# Crystals that contain ruthenium compared by Young's modulus, maximum atomic spin moment, longitudinal speed of sound and Debye temperature

For 10 crystals that contain ruthenium, the Young's modulus, maximum atomic spin moment, longitudinal speed of sound and Debye temperature below were calculated with PBE in the unnamed code.

```
crystal                    Young's modulus (GPa)  max. spin moment of an atom (μB)  longitudinal speed of sound (km/s)  elastic Debye temperature (K)
Ba2NaRuO6 (Fm-3m)                            106                             0.329                               4.895                         366.43
Ni3Ru (R-3m)                                 271                             0.563                               6.060                         478.22
Zn2RhRu (Heusler)                            165                             0.568                               5.059                         343.98
TaRuO4 (Cmmm)                                205                             0.597                               6.297                         447.55
Ba2NbRuO6 (Fm-3m)                            218                             0.602                               6.338                         488.10
NbRuO4 (Cmmm)                                212                             0.624                               7.310                         527.53
Ti2MnRu (P4/mmm)                             225                             0.714                               6.386                         468.94
BaCaRu2O6 (Fm-3m)                            201                             0.985                               6.468                         503.01
RuPbO3 (cubic perovskite)                    162                             0.994                               5.111                         366.02
KBa3Ru2O9 (P6_3/mmc)                          71                             1.095                               4.048                         300.08
```

Debye temperature and Young's modulus mostly rise together here. NbRuO4 runs against this: its Debye temperature is higher than that of Ni3Ru (527.53 K against 478.22 K), but its Young's modulus is lower (212 GPa against 271 GPa). Likewise, BaCaRu2O6 has a higher Debye temperature than Ti2MnRu (503.01 K against 468.94 K), while its Young's modulus is lower: 201 GPa against 225 GPa. The Young's modulus is highest for Ni3Ru (271 GPa) and lowest for KBa3Ru2O9 (71 GPa).